## Computed mean nearest-neighbour distance and surface energy for a set of films that contain indium

The table below lists the mean nearest-neighbour distance and surface energy of 14 films that contain indium. All values were calculated with SevenNet-0+D3(BJ) in SevenNet.

```
crystal           crystal structure    film  mean nearest-neighbour distance (Å)  surface energy (J/m²)
Sc3InN4(100)                 I4/mmm  11.3 Å                                 2.22                  1.516
Sc4InN5(010)                   Immm   4.6 Å                                 2.14                  1.440
In2O3(0001)                    R-3c  19.3 Å                                 2.12                  1.278
InGaZnO4(11-20)                 R3m   8.4 Å                                 1.96                  1.212
AlInCdO4(11-20)                 R3m   5.0 Å                                 1.96                  1.131
Sc3AlIn2N6(100)                C2/m   6.8 Å                                 2.14                  1.056
InCuO2(11-20)              P6_3/mmc   4.9 Å                                 1.89                  1.017
Ba3In2O6(101)                I4/mmm   4.1 Å                                 2.26                  0.807
GaIn4P5(11-20)                  R3m   6.2 Å                                 2.48                  0.760
InP(110)                zinc blende  10.5 Å                                 2.53                  0.749
Al2InAs2P(010)                   Cm   4.1 Å                                 2.40                  0.710
AlInO3(100)                    C2/m   6.3 Å                                 1.86                  0.623
GaIn4Sb3As2(010)                 Cm   8.9 Å                                 2.65                  0.526
LiInF4(010)                    Pbcn   5.9 Å                                 1.94                  0.522
```

- The highest surface energy in the table belongs to Sc3InN4(100) (1.516 J/m²), and the lowest belongs to LiInF4(010) (0.522 J/m²).
- No consistent pattern links the surface energy to the mean nearest-neighbour distance here.
- The 3 crystals that contain scandium have a mean surface energy of 1.337 J/m². For the others, the mean is 0.849 J/m².